Calculated band gap and formation energy of crystals that contain oxygen

The table below lists the band gap and formation energy of 10 crystals that contain oxygen, calculated at the PBEsol level with VASP 6.6.1. Unlike the other columns, the mean atomic mass was obtained from the formula rather than from the calculations. The present calculations say nothing about whether all of these crystals can be made, and some have so far been described only on paper.

```
crystal	mean atomic mass (u)	band gap (eV)	formation energy (eV/atom)
CsO (Immm)	74	1.71	-1.13
GaInBi2O6 (P-6m2)	70	1.28	-1.47
La2NiHgO6 (R-3)	63	0.97	-2.06
Na2W3O9 (P-3m1)	53	0.00	-2.25
W2SiGeO8 (I-4)	50	0.00	-1.89
Zr2WMoO10 (Cm)	44	0.75	-2.61
Mg3Cd2O5 (Immm)	38	1.37	-2.07
LaScAl2O6 (R3)	33	4.44	-3.36
CaSc2ZrO6 (R32)	32	3.13	-3.35
V2O5 (Pbam)	26	1.16	-2.31
```

The mean atomic mass and the formation energy tend to increase together, so that crystals whose mean atomic mass is higher mostly show a higher formation energy. For LaScAl2O6 and V2O5 the tendency does not hold. With 33 u, the mean atomic mass of LaScAl2O6 is higher than the 26 u of V2O5, yet its formation energy, -3.36 eV/atom, is lower than -2.31 eV/atom.